## Crystals that contain sulfur: calculated elastic constant C33, elastic constant C11 and minimum direct gap

For each of 6 crystals that contain sulfur, the workflow calculated the elastic constant C33, elastic constant C11 and minimum direct gap with PBE, using GPAW. The results are collected in the following table.

| crystal | structure | C33 (GPa) | C11 (GPa) | minimum direct gap (eV) |
|---|---|---|---|---|
| Ge3TeS2 | P-3m1 | 97.7 | 114 | 0.2 |
| ZnHgS2 | P6_3mc | 111.3 | 83 | 0.4 |
| CdHgS2 | P-4m2 | 64.1 | 81 | 0.3 |
| LiInS2 | P3m1 | 44.1 | 66 | 0.6 |
| PbS | wurtzite | 91.8 | 53 | 1.4 |
| Li3SI | R3 | 48.0 | 48 | 3.6 |

The largest minimum direct gap in this set belongs to Li3SI (3.6 eV), and the smallest minimum direct gap belongs to Ge3TeS2 (0.2 eV). The two properties tend to move in opposite directions: where the elastic constant C11 is higher, the minimum direct gap is usually smaller. The tendency does not hold for ZnHgS2 and CdHgS2. Here the crystal with the higher elastic constant C11 is ZnHgS2 (83 GPa against 81 GPa), but the minimum direct gap of ZnHgS2 (0.4 eV) is larger than that of CdHgS2 (0.3 eV).